Computed volume per atom, c-axis product of resistivity and mean free path, Drude plasma energy and formation energy for crystals that contain tungsten

For 9 crystals that contain tungsten, we calculated the volume per atom, c-axis product of resistivity and mean free path, Drude plasma energy and formation energy with PBE, using VASP 6.6.1. The results are collected in the table below.

\begin{tabular}{lrrrr}
\hline
crystal & volume per atom (Å³) & c-axis product of resistivity and mean free path (×10⁻¹⁶ Ω m²) & Drude plasma energy (eV) & formation energy (eV/atom) \\
\hline
CrWMoC2 (R3m) & 11.0 & 16.6 & 4.49 & 0.027 \\
W4Mo (I4/m) & 16.1 & 8.3 & 7.27 & -0.003 \\
TaW (P4/nmm) & 17.1 & 7.8 & 7.38 & -0.074 \\
WN (WC type) & 10.4 & 5.0 & 8.29 & -0.084 \\
TiNiRuW (P4mm) & 14.3 & 12.4 & 4.27 & -0.158 \\
WMoN (R3m) & 12.2 & 13.4 & 4.51 & -0.178 \\
TaNbWC3 (I4mm) & 11.0 & 10.9 & 7.02 & -0.351 \\
TiWC (R3m) & 12.8 & 13.3 & 3.03 & -0.403 \\
VW2N3 (R32) & 9.8 & 6.1 & 6.10 & -0.535 \\
\hline
\end{tabular}

Among these crystals, CrWMoC2 has the largest c-axis product of resistivity and mean free path, 16.6 ×10⁻¹⁶ Ω m², and WN the smallest, 5.0 ×10⁻¹⁶ Ω m². As a rule, though not without exceptions, the crystals with the higher Drude plasma energies show the smaller c-axis products of resistivity and mean free path. Compared with TiWC, CrWMoC2 has a higher Drude plasma energy (4.49 eV versus 3.03 eV) but a c-axis product of resistivity and mean free path that is larger (16.6 ×10⁻¹⁶ Ω m² versus 13.3 ×10⁻¹⁶ Ω m²), contrary to the general tendency. The tendency likewise fails for W4Mo and VW2N3. At 7.27 eV, the Drude plasma energy of W4Mo is higher than the 6.10 eV of VW2N3, while its c-axis product of resistivity and mean free path, at 8.3 ×10⁻¹⁶ Ω m², is larger than that of VW2N3 (6.1 ×10⁻¹⁶ Ω m²). A mean c-axis product of resistivity and mean free path of 13.6 ×10⁻¹⁶ Ω m² is found for the 3 crystals that contain carbon, compared with 8.8 ×10⁻¹⁶ Ω m² for the rest.

With PBE, volumes usually come out slightly larger than measured, so the calculated densities are slightly too low.